# The longitudinal speed of sound, Debye temperature, bulk modulus and Poisson's ratio of crystals of three elements

The values in the table below are the longitudinal speed of sound, Debye temperature, bulk modulus and Poisson's ratio of 8 crystals of three elements, calculated with SevenNet-l3i5 using SevenNet.

```
crystal          structure  longitudinal speed of sound (km/s)  elastic Debye temperature (K)  bulk modulus (GPa)  Poisson's ratio
RuSi3O8               Immm                               10.01                         871.69              298.90            0.292
Hf4TiC5               R-3m                                6.49                         563.90              242.33            0.209
NbAlO4              I4_1/a                                7.18                         435.62              209.59            0.412
TiBiO3    cubic perovskite                                5.36                         368.04              165.27            0.355
Sc2AlN3                 R3                                8.24                         599.41              154.35            0.326
Si4Ge5Sn                Cm                                5.16                         323.30               69.58            0.297
RbSnF3    cubic perovskite                                4.03                         245.00               43.82            0.330
Na6ZnAl2              C2/m                                3.96                         217.83               17.92            0.334
```

Of all the crystals in the table, RuSi3O8 has the highest bulk modulus, at 298.90 GPa, while Na6ZnAl2 has the lowest, at 17.92 GPa. The Debye temperature and the bulk modulus broadly go together here, so that a higher Debye temperature usually comes with a higher bulk modulus. An example that does not follow the pattern is Sc2AlN3, whose Debye temperature of 599.41 K exceeds the 435.62 K of NbAlO4, while the bulk modulus of Sc2AlN3 (154.35 GPa) is lower than that of NbAlO4 (209.59 GPa). The 3 crystals that contain oxygen have a mean bulk modulus of 224.59 GPa, while the others average 105.60 GPa.